For each of 6 crystals that contain zirconium, the table gives the Poisson's ratio and mean nearest-neighbour distance, computed with PBE using the Quantum ESPRESSO 7.5 code.

```
crystal                    Poisson's ratio  mean nearest-neighbour distance (Å)
ZrIrSi3 (I4mm)                        0.40                                2.448
Zr2CN (P4/mmm)                        0.21                                2.323
ZrHfN2 (P4/mmm)                       0.25                                2.283
PbZrO3 (cubic perovskite)             0.29                                2.266
ZrSnPb2O6 (P4/mmm)                    0.28                                2.238
ZrHfTiGeO8 (Pmmm)                     0.28                                1.984
```

The mean nearest-neighbour distance spans the range from 1.984 Å for ZrHfTiGeO8 to 2.448 Å for ZrIrSi3. As far as this table goes, the Poisson's ratio and the mean nearest-neighbour distance seem to be unrelated.